### Crystals of space group R-3c: band gap and maximum atomic spin moment

Here we have 8 crystals of space group R-3c, and the table gives their band gap and maximum atomic spin moment as we calculate them with LDA in CP2K 2026.2. We take the crystal structures as relaxed beforehand with r2SCAN, and compute everything here on top of them.

| crystal | band gap (eV) | max. spin moment of an atom (μB) |
|---|---|---|
| LaCrSe3 | 0.000 | 3.2 |
| LaCrS3 | 0.442 | 3.0 |
| MnCO3 | 1.855 | 4.8 |
| FeF3 | 0.284 | 4.3 |
| LaCrO3 | 1.290 | 2.7 |
| NiF3 | 0.000 | 0.8 |
| LaFeO3 | 0.000 | 3.5 |
| NiCO3 | 0.731 | 1.6 |

In the series LaCrO3 1.290 eV, LaCrS3 0.442 eV, LaCrSe3 0.000 eV, one element moves down its group, and the band gap drops at every step. We find no clear link between maximum atomic spin moment and band gap across this table.